Debye temperature, Poisson's ratio, elastic constant C44 and volume per atom across crystals with the cubic perovskite structure

The table lists 17 crystals with the cubic perovskite structure with their Debye temperature, Poisson's ratio, elastic constant C44 and volume per atom. I calculated all values with PBEsol in VASP.

```
crystal  elastic Debye temperature (K)  Poisson's ratio  C44 (GPa)  volume per atom (Å³)
RbAsO3                          634.78            0.134        131                11.663
BaFeO3                          552.04            0.238        119                11.903
BaLiCl3                         294.23            0.249         22                21.981
CsGeBr3                         187.09            0.266         11                32.620
LiMgF3                          601.53            0.268         31                11.523
CaSnO3                          572.52            0.271         71                13.024
LuGaO3                          510.66            0.281         94                10.758
PbZrO3                          437.32            0.292         64                14.222
RbZnF3                          383.03            0.294         38                13.893
ZrSnO3                          490.48            0.303         57                14.094
CsMnF3                          327.99            0.305         33                15.772
HfGeO3                          460.09            0.310         52                13.320
CsPbF3                          204.72            0.328         10                22.251
RuPbO3                          385.06            0.341         61                12.130
CsHgBr3                         139.03            0.342          8                34.130
KPdF3                           293.78            0.382         12                15.058
AgWO3                           367.90            0.387         24                11.820
```

- As a rule, the Debye temperature is lower where the volume per atom is larger, with some exceptions.
- ZrSnO3 and AgWO3 do not fit the tendency. With 14.094 Å³ against 11.820 Å³, ZrSnO3 has the larger volume per atom, while its Debye temperature of 490.48 K is higher than the 367.90 K of AgWO3.
- The crystals that contain caesium, 4 in number, average 26.193 Å³ in volume per atom, while the rest average 13.491 Å³.
- For RbAsO3 and AgWO3, a near match in volume per atom (11.663 Å³, 11.820 Å³) comes with a clear gap in Debye temperature (634.78 K, 367.90 K).